Computed minimum direct gap and density for crystals that contain tin

This table collects LDA results for the minimum direct gap and density of 11 crystals that contain tin. I performed the calculations with Quantum ESPRESSO. The mean atomic mass is taken from the formula of each crystal and does not come from the computations.

| crystal | structure | minimum direct gap (eV) | mean atomic mass (u) | density (g/cm³) |
|---|---|---|---|---|
| HfPtSn | half-Heusler | 1.89 | 164 | 13.27 |
| HfNiSn | half-Heusler | 1.08 | 119 | 10.98 |
| NbCoSn | half-Heusler | 1.30 | 90 | 9.00 |
| ZrSnPb2O6 | P4/mmm | 2.41 | 72 | 8.85 |
| ZrPdSn | half-Heusler | 1.04 | 105 | 8.57 |
| Sn2Se3S | P3m1 | 0.80 | 84 | 5.92 |
| ZrGe2SnO6 | P4/mmm | 1.68 | 45 | 5.79 |
| Sr3Ti2SnO9 | P-3m1 | 2.75 | 41 | 5.74 |
| CaSnO3 | R3m | 2.74 | 41 | 5.33 |
| Si3SnC4 | P3m1 | 2.60 | 31 | 4.56 |
| MgSnO2 | P4mm | 1.96 | 44 | 4.35 |

I observe a tendency for the density to increase along with the mean atomic mass, with some exceptions. An exception is found for MgSnO2 and Sr3Ti2SnO9: the mean atomic mass of MgSnO2 is higher (44 u against 41 u), yet its density is lower (4.35 g/cm³ against 5.74 g/cm³). The atoms of MgSnO2 occupy more room than those of Sr3Ti2SnO9 (16.715 Å³ against 11.982 Å³ per atom). Because density is the mean atomic mass divided by the volume per atom, this is why MgSnO2 is less dense, in spite of its heavier atoms. I find a mean density of 6.01 g/cm³ for the 5 crystals that contain oxygen, and of 8.72 g/cm³ for all others.

The densities from LDA should be read as slightly high, since this method usually gives slightly smaller volumes than measured.